For 7 crystals of three elements, we calculated effective electron mass, effective hole mass and band gap with r2SCAN+rVV10, using the unnamed plane-wave code. The results are given in the following table. The geometries were taken from an earlier relaxation with r2SCAN. Unlike the other columns, the mean atomic mass is taken from the formula and not from the calculations.

| crystal | structure | mean atomic mass (u) | electron mass (mₑ) | hole mass (mₑ) | band gap (eV) |
|---|---|---|---|---|---|
| AlGa4N5 | R3m | 37.59 | 0.20 | 0.482 | 2.470 |
| AlGa4P5 | R3m | 46.07 | 0.35 | 0.250 | 1.809 |
| MnCd3S4 | Pmm2 | 65.05 | 0.20 | 0.518 | 1.521 |
| AlGa4As5 | R3m | 68.05 | 0.06 | 0.142 | 1.111 |
| MnCd3Se4 | Pmm2 | 88.51 | 0.14 | 0.340 | 1.163 |
| AlGa4Sb5 | R3m | 91.47 | 0.03 | 0.079 | 0.531 |
| MnCd3Te4 | Pmm2 | 112.82 | 0.14 | 0.291 | 1.416 |

Of all entries, AlGa4Sb5 shows the smallest effective electron mass, 0.03 mₑ, and AlGa4P5 the largest, 0.35 mₑ. There is a general tendency for the effective electron mass to be larger in crystals whose band gap is larger. An exception is found in AlGa4N5 and AlGa4P5. The band gap is 2.470 eV for AlGa4N5 and 1.809 eV for AlGa4P5, so AlGa4N5 has the larger band gap, while its effective electron mass, 0.20 mₑ, is smaller than that of AlGa4P5, 0.35 mₑ.